For 11 bismuth-doped crystals, we calculated change in volume per atom, substitution energy and distance to the site's neighbours with r2SCAN+rVV10 in the unnamed plane-wave code. The results are in the table.

```
crystal,crystal structure,defect,change in volume (%),substitution energy (eV),mean distance to neighbours (Å)
SnPbTe2,R-3m,"Bi-doped, cell of 28 atoms",-0.48,1.318,3.162
SbTe,P-3m1,"Bi-doped, cell of 48 atoms",0.33,-0.315,3.138
GeSb4Te6S,P-3m1,"Bi-doped, cell of 36 atoms",0.53,-0.294,3.133
Mo2Te3S,P3m1,"Bi-doped, cell of 24 atoms",0.24,0.992,2.873
AlRu,CsCl type,"Bi-doped, cell of 32 atoms",2.94,2.569,2.806
Mg2InAgS4,I-42m,"Bi-doped, cell of 40 atoms",2.26,4.676,2.769
Si,Ia-3,"Bi-doped, cell of 64 atoms",1.11,1.508,2.679
TiW2CN2,P-6m2,"Bi-doped, cell of 24 atoms",3.96,8.222,2.360
SrSc2O4,Cmcm,"Bi-doped, cell of 42 atoms",2.53,7.167,2.333
ZnGa2O4,spinel,"Bi-doped, cell of 28 atoms",6.70,4.768,2.195
PbO2,Pbcn,"Bi-doped, cell of 24 atoms",1.29,-0.536,2.139
```

The largest distance to the site's neighbours is found for Bi-doped SnPbTe2 (3.162 Å), the smallest distance to the site's neighbours for Bi-doped PbO2 (2.139 Å). Where the change in volume per atom is larger, the distance to the site's neighbours is usually smaller. Compare Bi-doped AlRu and Bi-doped PbO2. Bi-doped AlRu has a larger change in volume per atom (2.94 %, against 1.29 % for Bi-doped PbO2), but a larger distance to the site's neighbours (2.806 Å, against 2.139 Å). The mean distance to the site's neighbours is 2.222 Å for the 3 crystals that contain oxygen and 2.865 Å for the rest.